Crystals of space group R-3: maximum atomic spin moment and lattice parameter a

Calculated values (LDA, CP2K 2026.2) of the maximum atomic spin moment and lattice parameter a are listed for 9 crystals of space group R-3.

| crystal | max. spin moment of an atom (μB) | a (Å) |
|---|---|---|
| CuSnO3 | 0.61 | 5.25 |
| CrSiTe3 | 3.42 | 6.73 |
| Cr2S3 | 2.60 | 5.71 |
| CrGeTe3 | 3.41 | 6.80 |
| NaY2FeO6 | 2.43 | 5.52 |
| NaLa2FeO6 | 2.42 | 5.60 |
| Cr2Se3 | 2.84 | 6.09 |
| NaSc2FeO6 | 2.39 | 5.37 |
| CrSnTe3 | 3.42 | 6.99 |

Down the group, the maximum atomic spin moment has no steady direction: CrSiTe3 3.42 μB, CrGeTe3 3.41 μB, CrSnTe3 3.42 μB. Lattice parameter a and maximum atomic spin moment mostly rise together: a larger lattice parameter a usually means a larger maximum atomic spin moment.

Counterexample: CrGeTe3 and CrSiTe3. Lattice parameter a: 6.80 Å and 6.73 Å. Maximum atomic spin moment: 3.41 μB and 3.42 μB. So CrGeTe3 has the larger lattice parameter a and yet the smaller maximum atomic spin moment. For the 3 crystals that contain tellurium, the maximum atomic spin moment averages 3.42 μB. For the remaining crystals it averages 2.21 μB.